We calculated the minimum direct gaps for 8 crystals that contain selenium, using GLLB-SC in GPAW, and collected the results in the table that follows. The starting point is a set of structures relaxed with PBEsol, a different method from the one behind these results. Keep in mind that the mean atomic mass is fixed by the formula and isn't calculated.

```
crystal,mean atomic mass (u),minimum direct gap (eV)
LiCoSe2 (R-3m),56,1.260
MgCdSe2 (R3m),74,2.658
Sc2CdSe4 (I-4),74,4.001
ZnSe2 (Pa-3),74,1.607
TeSe5 (P1),87,0.628
Cd2Pb2SeS3 (P3m1),102,2.518
CdPb2SeS2 (P-3m1),112,1.371
Cs2PbSe3 (C2/m),118,1.969
```

Knowing the mean atomic mass of a crystal here doesn't tell you much about its minimum direct gap, since the two aren't related in any obvious way. Sc2CdSe4 comes out with the largest minimum direct gap in the table, 4.001 eV, while TeSe5 has the smallest, 0.628 eV.